Calculated with HSE06 in VASP, the electron affinity and band gap of 17 sheets that contain zirconium are listed here. All calculations use structures relaxed with PBE.

| crystal | electron affinity (eV) | band gap (eV) |
|---|---|---|
| Zr2SeS3 | 5.0 | 1.579 |
| ZrHfS4 | 5.0 | 2.025 |
| Zr2Hf2TeSe3S4 | 5.0 | 1.005 |
| Zr2TiSe2S4 | 5.1 | 1.184 |
| Zr3Se5S | 4.9 | 1.260 |
| ZrSn3Se8 | 5.7 | 0.885 |
| ZrTiPtS6 | 4.9 | 1.691 |
| ZrHf3Se8 | 4.9 | 1.268 |
| ZrHfTeSeS2 | 5.0 | 0.665 |
| Zr3HfS8 | 5.0 | 2.010 |
| Zr2PtSnS8 | 5.3 | 1.742 |
| ZrSe2 | 4.9 | 1.196 |
| ZrHf2Se3S3 | 4.9 | 1.490 |
| ZrHf2SeS5 | 4.9 | 1.787 |
| Zr4Se7S | 5.0 | 1.219 |
| ZrS2 | 5.0 | 2.021 |
| Zr4Te3SeS4 | 4.7 | 0.460 |

Knowing the band gap of a crystal here says little about its electron affinity. The largest band gap is that of ZrHfS4, at 2.025 eV, and the smallest is that of Zr4Te3SeS4, at 0.460 eV. Mean band gap: 0.710 eV for the 3 crystals that contain tellurium, 1.526 eV for the others.